The effective hole mass, minimum direct gap and mean nearest-neighbour distance of crystals that contain zirconium

This table holds calculated values of the effective hole mass, minimum direct gap and mean nearest-neighbour distance for 10 crystals that contain zirconium, obtained with r2SCAN in VASP 6.6.1. These results say nothing about whether each crystal can actually be synthesised. Some exist only as computed structures.

| crystal | structure | hole mass (mₑ) | minimum direct gap (eV) | mean nearest-neighbour distance (Å) |
|---|---|---|---|---|
| Zr3HfSe8 | P-4m2 | 0.3 | 0.7 | 2.6713 |
| Zr2Si3C5 | P3m1 | 0.5 | 1.1 | 1.9597 |
| ZrGe5Pb4 | I-4 | 0.5 | 0.4 | 2.7083 |
| Ca2ZrSnS6 | P2_1/c | 0.6 | 1.0 | 2.6048 |
| Zr3SiO8 | Pmmm | 1.1 | 1.9 | 2.0502 |
| Sr2ZrHfO6 | Fm-3m | 1.3 | 4.1 | 2.2282 |
| ZrHfSi2O8 | Imm2 | 1.8 | 3.6 | 1.8030 |
| ZrIn2SnO6 | R32 | 1.8 | 1.8 | 2.0855 |
| ZrHf2TiO8 | P2/m | 2.0 | 2.8 | 2.0330 |
| Zr2HfSiO8 | Pm | 2.1 | 3.3 | 1.9533 |

The mean nearest-neighbour distance ranges from 1.8030 Å for ZrHfSi2O8 to 2.7083 Å for ZrGe5Pb4. The table shows a general tendency for the minimum direct gap to decrease as the mean nearest-neighbour distance increases, although not in every case. An exception is Sr2ZrHfO6: its mean nearest-neighbour distance of 2.2282 Å is larger than that of Zr2Si3C5 (1.9597 Å), while its minimum direct gap of 4.1 eV is larger than that of Zr2Si3C5 (1.1 eV).